Results for crystals that contain nitrogen: effective electron mass, volume per atom, band gap and density

The table below lists the effective electron mass, volume per atom, band gap and density of 9 crystals that contain nitrogen, calculated with LDA in CP2K 2026.2.

```
crystal,electron mass (mₑ),volume per atom (Å³),band gap (eV),density (g/cm³)
Al2GaIn2N5 (Cm),0.181,12.214,1.331,5.8
Sc4InN5 (R-3m),0.353,11.185,0.329,5.4
Y2ScAlN4 (Pmm2),0.404,13.790,0.588,4.6
AlGaBN3 (P3m1),0.402,9.061,2.780,4.6
Mg2SiSnN4 (Ama2),0.234,11.978,1.073,4.4
ScAlN2 (P-6m2),0.513,11.327,1.615,3.7
AlBN2 (R3m),0.411,7.952,3.123,3.4
ScAl5N6 (P31m),0.959,10.679,3.840,3.4
InB7N8 (Cmm2),0.722,9.557,2.365,3.3
```

The band gap ranges from 0.329 eV for Sc4InN5 to 3.840 eV for ScAl5N6. In most cases, the crystals whose volume per atom is larger are those whose band gap is smaller. Al2GaIn2N5 and Sc4InN5 go against this tendency. The volume per atom is 12.214 Å³ for Al2GaIn2N5 and 11.185 Å³ for Sc4InN5, so it is larger for Al2GaIn2N5, but the band gap of Al2GaIn2N5 is larger: 1.331 eV compared with 0.329 eV. The 3 crystals that contain boron have a mean band gap of 2.756 eV, the others one of 1.463 eV.